### Maximum shift of a host atom and outward shift of the neighbours calculated for rubidium vacancies

We calculated the maximum shift of a host atom and outward shift of the neighbours of 6 rubidium vacancies with PBE in Quantum ESPRESSO 7.5. The table gives the values.

```json
[
  {"crystal": "Rb2Sn2O3", "crystal structure": "R-3m", "defect": "Rb vacancy (site 2 of 2), cell of 27 atoms", "max. shift of a host atom (Å)": 0.190, "mean outward shift of neighbours (Å)": 0.183},
  {"crystal": "RbAlSiO4", "crystal structure": "P6_3", "defect": "Rb vacancy, cell of 41 atoms", "max. shift of a host atom (Å)": 0.146, "mean outward shift of neighbours (Å)": 0.051},
  {"crystal": "RbNiCl3", "crystal structure": "P6_3/mmc", "defect": "Rb vacancy, cell of 29 atoms", "max. shift of a host atom (Å)": 0.087, "mean outward shift of neighbours (Å)": 0.048},
  {"crystal": "RbMnF3", "crystal structure": "cubic perovskite", "defect": "Rb vacancy, cell of 29 atoms", "max. shift of a host atom (Å)": 0.125, "mean outward shift of neighbours (Å)": 0.042},
  {"crystal": "RbAu3O2", "crystal structure": "P-3m1", "defect": "Rb vacancy, cell of 35 atoms", "max. shift of a host atom (Å)": 0.092, "mean outward shift of neighbours (Å)": 0.043},
  {"crystal": "Rb2Hf2O5", "crystal structure": "P4/mmm", "defect": "Rb vacancy (8-fold site), cell of 35 atoms", "max. shift of a host atom (Å)": 0.084, "mean outward shift of neighbours (Å)": 0.075}
]
```

The maximum shift of a host atom did not follow the outward shift of the neighbours in any clear way across these crystals.